# Crystals that contain zinc: mean nearest-neighbour distance and density

For 12 crystals that contain zinc, the mean nearest-neighbour distance and density were computed at the PBEsol level with GPAW. The table gives the results. Mean atomic masses are taken from the formulas and do not depend on the calculations.

```
crystal,structure,mean nearest-neighbour distance (Å),density (g/cm³),mean atomic mass (u)
SrZnGaPt,R3m,2.695,7.80,104.5
MgZn2CdTe4,P3m1,2.671,5.27,97.2
ZnSe,NiAs type,2.644,6.48,72.2
Zr6ZnCo,Pm-3,2.714,7.27,84.0
ZrZnAgC2,I-4m2,2.096,5.21,57.7
Zn4As2Se,P-6m2,2.376,4.99,70.0
ZnAl4Ni,I422,2.515,4.39,38.7
ZrZnCuAgSe4,I-4,2.445,5.59,80.5
ZnCdHgTe3,Imm2,2.723,6.59,126.9
ZnSn2F6,Immm,2.128,5.18,46.3
Zn2HgTe3,I2_12_12_1,2.689,7.40,119.0
ZrZnSi,P-62m,2.560,6.34,61.6
```

The mean nearest-neighbour distance spans from 2.096 Å for ZrZnAgC2 to 2.723 Å for ZnCdHgTe3. In most pairs of crystals, the one with the higher mean atomic mass also has the larger mean nearest-neighbour distance. An exception appears between ZrZnAgC2 (mean atomic mass 57.7 u, mean nearest-neighbour distance 2.096 Å) and ZnAl4Ni (mean atomic mass 38.7 u, mean nearest-neighbour distance 2.515 Å). The mean atomic mass is higher for ZrZnAgC2, but its mean nearest-neighbour distance is smaller.